### Calculated longitudinal speed of sound, shear modulus and bulk modulus for crystals that contain platinum

The table holds the longitudinal speed of sound, shear modulus and bulk modulus of 11 crystals that contain platinum. All values are my own calculations with PET-MAD-S 1.6, run in UPET.

| crystal | longitudinal speed of sound (km/s) | shear modulus (GPa) | bulk modulus (GPa) |
|---|---|---|---|
| PtPb4 (Ccce) | 2.2 | 13 | 39 |
| Rb2PtCl6 (Fm-3m) | 2.5 | 8 | 13 |
| BaSr2Pt3Sb3 (R32) | 3.3 | 21 | 64 |
| La3GaIn2Pt3 (Amm2) | 3.5 | 35 | 83 |
| MgPtSe2 (C2/m) | 3.7 | 27 | 69 |
| Pt2SiGe (Pmma) | 4.0 | 40 | 155 |
| AlPt7 (Fm-3m) | 4.0 | 65 | 225 |
| AlCuPt2 (I-4m2) | 4.2 | 47 | 189 |
| CuPt2W (P4/mmm) | 4.4 | 110 | 212 |
| PtIrMo6 (P-4m2) | 4.9 | 78 | 214 |
| NbPtRh2 (P4/mmm) | 5.5 | 130 | 244 |

The longitudinal speed of sound ranges from 2.2 km/s for PtPb4 to 5.5 km/s for NbPtRh2. As a rule, a higher longitudinal speed of sound goes with a higher shear modulus in this table. Compare Rb2PtCl6 with PtPb4: the first has the higher longitudinal speed of sound (2.5 km/s against 2.2 km/s) and still the lower shear modulus (8 GPa against 13 GPa).